# Calculated minimum direct gap and birefringence for crystals of three elements

For 16 crystals of three elements we have calculated the minimum direct gap and birefringence with PBE, using the unnamed plane-wave code, and the results are collected in the following table. The column for the mean atomic mass requires no calculation, as it is given by the formula of each crystal.

| crystal | minimum direct gap (eV) | mean atomic mass (u) | birefringence, extraordinary less ordinary index |
|---|---|---|---|
| Rb2SiF6 (Fm-3m) | 6.952 | 34.8 | 0.000 |
| HfSiO4 (I4_1/amd) | 5.649 | 45.1 | 0.062 |
| CsGaF4 (I-4m2) | 5.616 | 46.4 | −0.004 |
| NaAlO2 (R-3m) | 4.764 | 20.5 | −0.064 |
| CaHfO3 (cubic perovskite) | 3.946 | 53.3 | 0.000 |
| HfTiO4 (I4_1/amd) | 3.559 | 48.4 | 0.186 |
| HfSi2N4 (I-42d) | 3.231 | 41.5 | −0.111 |
| KSn2Cl5 (I4/mcm) | 3.129 | 56.7 | −0.284 |
| Ag4Br3Cl (Pm-3m) | 2.588 | 88.3 | 0.000 |
| PbSb2O6 (P-31m) | 2.391 | 60.7 | −0.060 |
| Hf3Si3N8 (P-6) | 2.307 | 52.3 | 0.068 |
| ZnAl2Se4 (I-4) | 2.150 | 62.2 | 0.007 |
| ScGa2N3 (P6_3mc) | 2.080 | 37.7 | −0.022 |
| NbCu3Se4 (P-43m) | 1.804 | 74.9 | 0.000 |
| SiSn3C4 (P-43m) | 1.675 | 54.0 | 0.000 |
| Na3TaSe4 (I-43m) | 1.645 | 70.7 | 0.000 |

For these crystals, knowing the birefringence tells us little about the mean atomic mass, since the two are not clearly related here. The birefringence ranges from -0.284 for KSn2Cl5 up to 0.186 for HfTiO4.